# Comparison of films that contain oxygen by band gap, surface energy and mean nearest-neighbour distance

The table lists the band gap, surface energy and mean nearest-neighbour distance of 9 films that contain oxygen, calculated with r2SCAN+rVV10 in the unnamed plane-wave code.

| crystal | crystal structure | film | band gap (eV) | surface energy (J/m²) | mean nearest-neighbour distance (Å) |
|---|---|---|---|---|---|
| HfGeO4(101) | I4_1/a | 13.2 Å | 4.1 | 2.1 | 1.816 |
| MgTiO3(0001) | R-3 | 13.9 Å | 4.0 | 1.4 | 1.889 |
| TaGaO4(010) | P2/c | 16.7 Å | 3.8 | 1.7 | 1.902 |
| NbAlO4(010) | Pbcn | 16.9 Å | 3.1 | 1.5 | 1.845 |
| TiO2(110) | rutile | 9.6 Å | 1.8 | 1.2 | 1.882 |
| AlWO4(110) | C2/m | 9.7 Å | 1.3 | 1.9 | 1.854 |
| ScIn2Cu3O6(010) | C2/m | 9.8 Å | 0.8 | 1.2 | 1.888 |
| CdO(001) | rock salt | 14.1 Å | 0.2 | 1.0 | 2.340 |
| BaSrCa2Sb2O(100) | I4mm | 7.2 Å | 0.0 | 1.1 | 2.762 |

Crystals with a larger band gap tend to have a higher surface energy as well. MgTiO3(0001) is an exception: its band gap is larger than that of AlWO4(110) (4.0 eV against 1.3 eV), yet its surface energy is lower (1.4 J/m² against 1.9 J/m²). No crystal in the table exceeds HfGeO4(101) in band gap, at 4.1 eV, and none falls below BaSrCa2Sb2O(100), at 0.0 eV.